## Computed maximum atomic spin moment and gap between filled and empty levels of bismuth-doped crystals that contain oxygen

The table that follows gives calculated values of maximum atomic spin moment and gap between filled and empty levels for 8 bismuth-doped crystals that contain oxygen. All calculations were run in Quantum ESPRESSO with PBEsol.

```json
[
  {"crystal": "Y2Si2O7", "crystal structure": "C2/m", "defect": "Bi-doped, cell of 33 atoms", "max. spin moment of an atom (μB)": 0.276, "gap between filled and empty levels (eV)": 0.519},
  {"crystal": "LiTaGeO5", "crystal structure": "C2/c", "defect": "Bi-doped, cell of 32 atoms", "max. spin moment of an atom (μB)": 0.200, "gap between filled and empty levels (eV)": 0.403},
  {"crystal": "SiGeO4", "crystal structure": "C222_1", "defect": "Bi-doped, cell of 24 atoms", "max. spin moment of an atom (μB)": 0.218, "gap between filled and empty levels (eV)": 0.392},
  {"crystal": "In2Si2O7", "crystal structure": "C2/m", "defect": "Bi-doped, cell of 33 atoms", "max. spin moment of an atom (μB)": 0.214, "gap between filled and empty levels (eV)": 0.257},
  {"crystal": "ZrTiPb2O6", "crystal structure": "P4mm", "defect": "Bi-doped, cell of 40 atoms", "max. spin moment of an atom (μB)": 0.177, "gap between filled and empty levels (eV)": 0.159},
  {"crystal": "ZrO2", "crystal structure": "P4_2/nmc", "defect": "Bi-doped, cell of 24 atoms", "max. spin moment of an atom (μB)": 0.118, "gap between filled and empty levels (eV)": 0.145},
  {"crystal": "Li2TiSiO5", "crystal structure": "P4/nmm", "defect": "Bi-doped, cell of 36 atoms", "max. spin moment of an atom (μB)": 0.183, "gap between filled and empty levels (eV)": 0.082},
  {"crystal": "Si2GeSnO8", "crystal structure": "Cmmm", "defect": "Bi-doped, cell of 48 atoms", "max. spin moment of an atom (μB)": 0.121, "gap between filled and empty levels (eV)": 0.000}
]
```

Where the gap between filled and empty levels is larger, the maximum atomic spin moment is usually larger too. A comparison of Bi-doped LiTaGeO5 with Bi-doped SiGeO4 runs the other way. With 0.403 eV against 0.392 eV, the gap between filled and empty levels of Bi-doped LiTaGeO5 is larger, while its maximum atomic spin moment, 0.200 μB against 0.218 μB, is smaller. The largest maximum atomic spin moment in the table, 0.276 μB, belongs to Bi-doped Y2Si2O7, whereas Bi-doped ZrO2 has the smallest, 0.118 μB.